Computed values of mean nearest-neighbour distance and density of states near the Fermi level for films with (110) faces

The following table holds calculated mean nearest-neighbour distance and density of states near the Fermi level for 12 films with (110) faces. The calculations used PBE and were run in VASP.

```json
[
  {"crystal": "ScRu(110)", "crystal structure": "CsCl type", "film": "9.1 Å", "mean nearest-neighbour distance (Å)": 2.73, "DOS within 0.2 eV of the Fermi level (states/eV per atom)": 1.00},
  {"crystal": "Fe2NiPt(110)", "crystal structure": "Pmmm", "film": "8.6 Å", "mean nearest-neighbour distance (Å)": 2.51, "DOS within 0.2 eV of the Fermi level (states/eV per atom)": 0.89},
  {"crystal": "MnCo2Pd(110)", "crystal structure": "P4mm", "film": "3.9 Å", "mean nearest-neighbour distance (Å)": 2.41, "DOS within 0.2 eV of the Fermi level (states/eV per atom)": 1.17},
  {"crystal": "Ta(110)", "crystal structure": "–", "film": "9 Å, Ta at the surface", "mean nearest-neighbour distance (Å)": 2.79, "DOS within 0.2 eV of the Fermi level (states/eV per atom)": 1.32},
  {"crystal": "TaC(110)", "crystal structure": "–", "film": "10 Å, Ta at the surface", "mean nearest-neighbour distance (Å)": 2.17, "DOS within 0.2 eV of the Fermi level (states/eV per atom)": 0.38},
  {"crystal": "Fe(110)", "crystal structure": "fcc", "film": "9.9 Å", "mean nearest-neighbour distance (Å)": 2.46, "DOS within 0.2 eV of the Fermi level (states/eV per atom)": 1.35},
  {"crystal": "NbAlRu2(110)", "crystal structure": "P4/mmm", "film": "6.6 Å", "mean nearest-neighbour distance (Å)": 2.61, "DOS within 0.2 eV of the Fermi level (states/eV per atom)": 0.79},
  {"crystal": "W2Mo5(110)", "crystal structure": "C2/m", "film": "4.3 Å", "mean nearest-neighbour distance (Å)": 2.49, "DOS within 0.2 eV of the Fermi level (states/eV per atom)": 1.16},
  {"crystal": "FePd(110)", "crystal structure": "P4/mmm", "film": "3.8 Å", "mean nearest-neighbour distance (Å)": 2.54, "DOS within 0.2 eV of the Fermi level (states/eV per atom)": 1.08},
  {"crystal": "LiAg(110)", "crystal structure": "–", "film": "11 Å, Li at the surface", "mean nearest-neighbour distance (Å)": 2.71, "DOS within 0.2 eV of the Fermi level (states/eV per atom)": 0.31},
  {"crystal": "TiN(110)", "crystal structure": "rock salt", "film": "4.5 Å", "mean nearest-neighbour distance (Å)": 2.06, "DOS within 0.2 eV of the Fermi level (states/eV per atom)": 0.57},
  {"crystal": "Fe3Co2Pt(110)", "crystal structure": "P4/mmm", "film": "3.9 Å", "mean nearest-neighbour distance (Å)": 2.42, "DOS within 0.2 eV of the Fermi level (states/eV per atom)": 0.92}
]
```

The table shows no clear relation between mean nearest-neighbour distance and density of states near the Fermi level. ScRu(110) and LiAg(110) have nearly the same mean nearest-neighbour distance, 2.73 Å and 2.71 Å, but clearly different density of states near the Fermi level: 1.00 states/eV per atom against 0.31 states/eV per atom. Of the crystals in the table, Fe(110) has the highest density of states near the Fermi level, 1.35 states/eV per atom, and LiAg(110) the lowest density of states near the Fermi level, 0.31 states/eV per atom.